Table of band gap and refractive index for crystals that contain oxygen

The band gap and refractive index given here for 8 crystals that contain oxygen were calculated, with SOGGA as the method and VASP as the code.

| crystal | band gap (eV) | long-wavelength refractive index |
|---|---|---|
| SiO2 (rutile) | 5.3 | 1.9 |
| YAl3O6 (R3) | 4.9 | 1.9 |
| Y3AlO6 (R3) | 4.5 | 2.1 |
| ZrHfSiGeO8 (I-4m2) | 4.9 | 2.1 |
| MgTiO3 (R-3) | 3.6 | 2.2 |
| LiTaO3 (cubic perovskite) | 2.3 | 2.3 |
| TaAgO3 (cubic perovskite) | 1.6 | 2.6 |
| LiNbO2 (P6_3/mmc) | 1.7 | 2.9 |

In most cases, the crystal with the larger band gap has the lower refractive index. Against the tendency, the refractive index of LiNbO2 is higher than that of TaAgO3 (2.9 against 2.6), even though LiNbO2 has the larger band gap (1.7 eV against 1.6 eV).